We ran PET-OMAD-S calculations in UPET 0.3.1 for 8 crystals with the wurtzite structure. The table gives the resulting density, lattice parameter c, volume per atom and formation energy for each of them.

```
crystal  density (g/cm³)   c (Å)  volume per atom (Å³)  formation energy (eV/atom)
TaN               12.672  6.0483                12.774                     -0.8894
InN                6.887  5.7234                15.531                     -0.0153
LiCl               1.751  6.1597                20.100                     -1.8587
BeTe               5.127  6.5314                22.125                     -0.3452
InP                4.761  6.8154                25.423                     -0.2005
InAs               5.572  7.0669                28.274                     -0.1948
MgTe               3.783  7.4103                33.337                     -0.8285
InSb               5.677  7.5692                34.602                     -0.0715
```

- On the whole, a larger lattice parameter c tends to come with a larger volume per atom.
- This does not hold for TaN and InN. The lattice parameter c of TaN is larger (6.0483 Å against 5.7234 Å), but its volume per atom of 12.774 Å³ is smaller than the 15.531 Å³ of InN.
- Of all crystals here, InN comes out with the smallest lattice parameter c, 5.7234 Å. At the other end is InSb, with 7.5692 Å.